## Calculated maximum zone-centre phonon frequency without LO shift, mean nearest-neighbour distance and minimum optical phonon frequency for crystals of space group Cmcm that contain boron

We now look at 9 crystals of space group Cmcm that contain boron. Their maximum zone-centre phonon frequency without LO shift, mean nearest-neighbour distance and minimum optical phonon frequency, as given below, come from r2SCAN calculations carried out in the unnamed code.

```
crystal  max. phonon at Γ, no LO shift (cm⁻¹)  mean nearest-neighbour distance (Å)  min. optical phonon at Γ (cm⁻¹)
NaBF4                                 1103.64                                1.548                            40.54
RbBF4                                 1085.19                                1.640                            11.25
NiB                                    795.93                                1.934                           204.45
CoB                                    711.13                                1.943                           193.24
CrB                                    836.13                                1.958                           288.75
VB                                     791.29                                2.005                           286.72
MoB                                    696.32                                2.081                           203.08
TaB                                    601.63                                2.142                           167.48
NbB                                    604.34                                2.146                           222.01
```

NbB has the largest mean nearest-neighbour distance of the table, 2.146 Å. At the other end is NaBF4, with 1.548 Å. There is a general tendency for the maximum zone-centre phonon frequency without LO shift to be lower in crystals whose mean nearest-neighbour distance is larger. Compare CrB with NiB. Although the mean nearest-neighbour distance of CrB (1.958 Å) is larger than that of NiB (1.934 Å), the maximum zone-centre phonon frequency without LO shift of CrB (836.13 cm⁻¹) is higher than that of NiB (795.93 cm⁻¹). The series VB 2.005 Å, NbB 2.146 Å, TaB 2.142 Å changes only one element, taken from successive rows of one group. The mean nearest-neighbour distance goes up at some steps and down at others.